The table below gives the mean nearest-neighbour distance and surface energy of 12 films that contain indium. All values come from MACE-MPA-0 calculations carried out in MACE.

```
crystal	crystal structure	film	mean nearest-neighbour distance (Å)	surface energy (J/m²)
GaIn2Te3(100)	C2/m	12.8 Å	2.93	0.138
In3Sb2As(10-10)	P-3m1	3.5 Å	2.79	0.330
In2SbAs(100)	Pmn2_1	9.1 Å	2.70	0.401
In2Ir(010)	Fddd	5.0 Å	2.68	0.881
Ga2InSb2As(11-20)	P3m1	8.8 Å	2.61	0.356
InAgSe2(110)	I-42d	6.4 Å	2.58	0.290
GaIn4As4P(100)	I-4m2	8.4 Å	2.57	0.477
AlIn2As3(11-20)	P3m1	6.4 Å	2.55	0.496
AlGaInAs3(100)	Imm2	10.3 Å	2.50	0.539
InNi2Sb(100)	Pmn2_1	3.8 Å	2.50	0.739
InAlN2(11-20)	R-3m	6.1 Å	1.97	1.270
InCuO2(11-20)	R-3m	6.6 Å	1.92	0.814
```

The surface energy and the mean nearest-neighbour distance largely run against each other: where the surface energy is higher, the mean nearest-neighbour distance is usually smaller. One exception concerns In2Ir(010) and AlIn2As3(11-20): In2Ir(010) has the higher surface energy, 0.881 J/m² compared with 0.496 J/m², but its mean nearest-neighbour distance, 2.68 Å, is larger than the 2.55 Å of AlIn2As3(11-20). The surface energy spans a range from 0.138 J/m² for GaIn2Te3(100) to 1.270 J/m² for InAlN2(11-20).